Computed degree of spin polarisation near the Fermi level and density of states near the Fermi level in a set of crystals of space group Amm2

For 6 crystals of space group Amm2, the degree of spin polarisation near the Fermi level and density of states near the Fermi level were calculated with PBEsol, using CP2K. The results are given in the following table. Mean atomic masses follow from the formulas alone and are not part of the computed results.

| crystal | degree of spin polarisation (%) | mean atomic mass (u) | DOS within 0.2 eV of the Fermi level (states/eV per atom) |
|---|---|---|---|
| Co7Rh | 43 | 64.4 | 0.9 |
| Co2CuAg3Sn2 | 47 | 92.8 | 0.7 |
| FeCoB2 | 30 | 34.1 | 0.7 |
| Al3CoNiPt | 18 | 65.6 | 0.5 |
| FePtB2 | 15 | 68.1 | 0.4 |
| FeNiB2 | 11 | 34.0 | 0.4 |

- In general, the degree of spin polarisation near the Fermi level is higher where the density of states near the Fermi level is higher.
- One departure from this concerns Co7Rh and Co2CuAg3Sn2. Although the density of states near the Fermi level of Co7Rh is higher, at 0.9 states/eV per atom against 0.7 states/eV per atom, its degree of spin polarisation near the Fermi level is lower, at 43 % against 47 %.
- Of the crystals listed, 3 contain iron. Their mean degree of spin polarisation near the Fermi level is 19 %, while that of the others is 36 %.